## Notes on films that contain cobalt: work function and density of states near the Fermi level

Below are 13 films that contain cobalt. For each, the work function and density of states near the Fermi level were calculated with r2SCAN, using the unnamed code. A prior relaxation with PBEsol provided the crystal structures.

| crystal | crystal structure | film | work function (eV) | DOS within 0.2 eV of the Fermi level (states/eV per atom) |
|---|---|---|---|---|
| MnCoRhSi(110) | – | 8 Å, Rh at the surface | 4.6 | 0.413 |
| VCoSi(010) | Pnma | 5.3 Å | 4.8 | 1.288 |
| CoAg(11-20) | WC type | 8.0 Å | 4.2 | 0.675 |
| CoNiPd(11-20) | P3m1 | 5.2 Å | 4.4 | 0.863 |
| CoRh(001) | C2/m | 7.9 Å | 4.6 | 1.093 |
| Al6In4Co5Cu5(110) | – | 10 Å, In at the surface | 4.3 | 0.491 |
| Fe5Co4Ni(110) | P4/mmm | 4.0 Å | 4.8 | 0.646 |
| CoCu(001) | P2/m | 12.1 Å | 4.9 | 0.495 |
| CoRuSi2(001) | P2_1 | 9.1 Å | 4.5 | 0.413 |
| NbCo6Ge6(10-11) | P6/mmm | 3.7 Å | 4.7 | 0.735 |
| FeCo2Ni3(110) | P4mm | 6.9 Å | 4.6 | 0.929 |
| FeCo(001) | Imma | 11.9 Å | 4.9 | 0.519 |
| CoCu2(110) | I4/mmm | 5.2 Å | 4.6 | 0.403 |

The table gives no sign of a clear link between the density of states near the Fermi level and the work function. The density of states near the Fermi level reaches its maximum for VCoSi(010) and its minimum for CoCu2(110). The two values are 1.288 states/eV per atom and 0.403 states/eV per atom.